The table lists the mean nearest-neighbour distance and surface energy of 13 films with (100) faces that contain platinum. All values were calculated with PET-OMat-S in UPET 0.3.1.

| crystal | crystal structure | film | mean nearest-neighbour distance (Å) | surface energy (J/m²) |
|---|---|---|---|---|
| Fe2PdPt(100) | I4/mmm | 5.7 Å | 2.623 | 2.00 |
| AlCu3Pt4(100) | I4/mmm | 7.9 Å | 2.587 | 1.73 |
| Al2GaPtRu2(100) | Cmmm | 8.5 Å | 2.586 | 1.83 |
| LaPt2Si2(100) | P4/nmm | 6.5 Å | 2.569 | 1.11 |
| GaPt2Sb(100) | Pmn2_1 | 5.7 Å | 2.553 | 0.87 |
| TiPtSi2(100) | Pmn2_1 | 8.1 Å | 2.519 | 1.13 |
| PtGe(100) | Pnma | 8.7 Å | 2.493 | 1.14 |
| VNiPt(100) | Imm2 | 5.3 Å | 2.483 | 2.36 |
| Ni3Pt(100) | C2/m | 4.2 Å | 2.467 | 1.83 |
| TaPtSi2(100) | Pmn2_1 | 5.2 Å | 2.465 | 1.62 |
| Al2NiPt(100) | P2_1 | 4.7 Å | 2.462 | 1.50 |
| NiPtGe(100) | Pmmn | 5.6 Å | 2.369 | 1.14 |
| NiPtSiGe(100) | P2_1 | 10.8 Å | 2.362 | 1.45 |

We see no clear link between the mean nearest-neighbour distance and the surface energy here. In the table, the surface energy ranges from 0.87 J/m² for GaPt2Sb(100) to 2.36 J/m² for VNiPt(100). So VNiPt(100) has the highest surface energy and GaPt2Sb(100) the lowest surface energy. Compare PtGe(100) and VNiPt(100). Their mean nearest-neighbour distance is nearly equal, at 2.493 Å and 2.483 Å. Their surface energy differs clearly, at 1.14 J/m² and 2.36 J/m².